**Computed longitudinal speed of sound, Young's modulus and density for crystals of space group Cmmm**

Below are 7 crystals of space group Cmmm with their longitudinal speed of sound, Young's modulus and density. All values were calculated with MACE-MPA-0+D3(BJ) in MACE 0.3.16.

```
crystal,longitudinal speed of sound (km/s),Young's modulus (GPa),density (g/cm³)
SiGe2SnO8,8.24,334,5.9
SiGeSn2O8,7.83,304,6.2
VAlO4,9.33,291,4.1
VGaO4,7.75,222,5.1
Ba3ZrSn2O9,6.20,215,6.7
SiTeO4,7.69,205,5.5
TaSbO4,5.53,136,7.3
```

TaSbO4 has the highest density in the table, at 7.3 g/cm³, and VAlO4 the lowest, at 4.1 g/cm³. On the whole, crystals with a higher density have a lower longitudinal speed of sound, though not without exceptions. Take SiGe2SnO8 and VGaO4, which do not fit: the density of SiGe2SnO8 is higher (5.9 g/cm³, against 5.1 g/cm³ for VGaO4), whilst its longitudinal speed of sound is higher (8.24 km/s, against 7.75 km/s).